Calculated Fermi velocity and density of states near the Fermi level of crystals that contain oxygen

We compute the Fermi velocity and density of states near the Fermi level of 10 crystals that contain oxygen with LDA (VWN), using FLEUR MaX-R8.1, and collect the results in the table below. The geometries stem from an earlier relaxation at the r2SCAN level. We derive the mean atomic mass from each formula, independently of the calculations.

```
crystal	mean Fermi velocity (×10⁵ m/s)	mean atomic mass (u)	DOS within 0.2 eV of the Fermi level (states/eV per atom)
CaCuO2 (P4/mmm)	6.6	33.91	0.2
CaCrO2 (P4/mmm)	2.2	31.02	0.8
VO2F (P4/mmm)	3.1	25.48	0.3
CaMnO2 (P4/mmm)	2.6	31.75	0.4
TiCuO2 (R3m)	3.0	35.85	0.5
LiTiO2 (R3m)	3.9	21.70	0.4
LiO (rock salt)	2.6	11.47	1.2
Ag2O (CdI2 type)	3.9	77.25	0.6
CaNiO2 (P4/mmm)	2.3	32.69	0.7
CdCoO2 (P4/mmm)	1.0	50.84	1.2
```

With 6.6 ×10⁵ m/s, CaCuO2 reaches the highest Fermi velocity of the set. CdCoO2 marks the other end with 1.0 ×10⁵ m/s. A higher Fermi velocity mostly goes with a lower density of states near the Fermi level in this set. Compared with CaMnO2, Ag2O has a higher Fermi velocity (3.9 ×10⁵ m/s against 2.6 ×10⁵ m/s), yet a higher density of states near the Fermi level (0.6 states/eV per atom against 0.4 states/eV per atom), contrary to the trend.